### Crystals that contain scandium: band gap, density and mean nearest-neighbour distance

For 11 crystals that contain scandium we ran optB86b-vdW calculations in VASP 6.6.1. The table shows the resulting band gap, density and mean nearest-neighbour distance.

| crystal | structure | band gap (eV) | density (g/cm³) | mean nearest-neighbour distance (Å) |
|---|---|---|---|---|
| ScAl3N4 | P-43m | 3.3 | 3.29 | 1.940 |
| ScBiO3 | R3c | 3.1 | 7.35 | 2.121 |
| ScN | zinc blende | 2.4 | 3.39 | 2.108 |
| ScAlN2 | P-4m2 | 2.1 | 3.34 | 1.974 |
| ScZn2CuSe4 | I-42m | 1.3 | 4.86 | 2.461 |
| Sc4Te3Se3 | C2 | 0.7 | 5.14 | 2.734 |
| ScAlN2 | P4/mmm | 0.7 | 4.12 | 2.156 |
| Y2Sc5GaN8 | C222 | 0.4 | 5.04 | 2.251 |
| Sc3AlN4 | R-3m | 0.2 | 4.26 | 2.185 |
| ScSi3 | Cu3Au type | 0.0 | 3.45 | 2.802 |
| ScBN2 | P-6m2 | 0.0 | 3.18 | 1.858 |

Crystals with a larger mean nearest-neighbour distance tend to have a higher density as well, though not in every case. An example that breaks the pattern: ScSi3 (mean nearest-neighbour distance 2.802 Å, density 3.45 g/cm³) and ScBiO3 (mean nearest-neighbour distance 2.121 Å, density 7.35 g/cm³). Although the mean nearest-neighbour distance of ScSi3 is larger, its density is lower. The mean nearest-neighbour distance of ScBiO3 (2.121 Å) is very close to that of ScN (2.108 Å). Their density, 7.35 g/cm³ and 3.39 g/cm³, is clearly different.